Computed mean nearest-neighbour distance, minimum optical phonon frequency and maximum zone-centre phonon frequency without LO shift across crystals of four elements

Collected here are the mean nearest-neighbour distance, minimum optical phonon frequency and maximum zone-centre phonon frequency without LO shift of 9 crystals of four elements, as obtained from MACE-MPA-0 calculations in MACE. The mean atomic mass in the table is not a result of the calculations but follows from the formula.

| crystal | structure | mean nearest-neighbour distance (Å) | min. optical phonon at Γ (cm⁻¹) | mean atomic mass (u) | max. phonon at Γ, no LO shift (cm⁻¹) |
|---|---|---|---|---|---|
| AlCoCuRu | P4mm | 2.51 | 157 | 62.63 | 292.1 |
| TiNi2MoSi4 | P2/m | 2.39 | 98 | 46.69 | 397.3 |
| CaCu2GeSe4 | I-4 | 2.49 | 46 | 69.46 | 224.2 |
| Ag4BN2Cl | P4/mmm | 2.02 | 42 | 63.22 | 1507.7 |
| Si2SnPbC2 | Imm2 | 2.10 | 29 | 67.68 | 705.5 |
| In4AuPdSb4 | C222 | 2.86 | 25 | 124.97 | 124.1 |
| K2Ta2P3Cl3 | Amm2 | 2.66 | -29 | 63.94 | 313.7 |
| ZrSi2GeO8 | I-4 | 1.73 | -52 | 29.00 | 895.9 |
| InAgSi2O6 | I-42m | 1.94 | -180 | 37.49 | 779.3 |

A tendency can be seen for the mean nearest-neighbour distance to be smaller in crystals whose maximum zone-centre phonon frequency without LO shift is higher. Against this trend, K2Ta2P3Cl3 has a higher maximum zone-centre phonon frequency without LO shift than CaCu2GeSe4 (313.7 cm⁻¹ and 224.2 cm⁻¹), but a mean nearest-neighbour distance that is larger, 2.66 Å as opposed to 2.49 Å. In4AuPdSb4 has the largest mean nearest-neighbour distance in the table, 2.86 Å, and ZrSi2GeO8 the smallest mean nearest-neighbour distance, 1.73 Å. Negative entries in the phonon frequency table denote imaginary frequencies. An imaginary frequency means that the structure is not stable in the form considered here. It should be kept in mind that such calculations say nothing about whether every one of these crystals can be made. Some exist only on paper.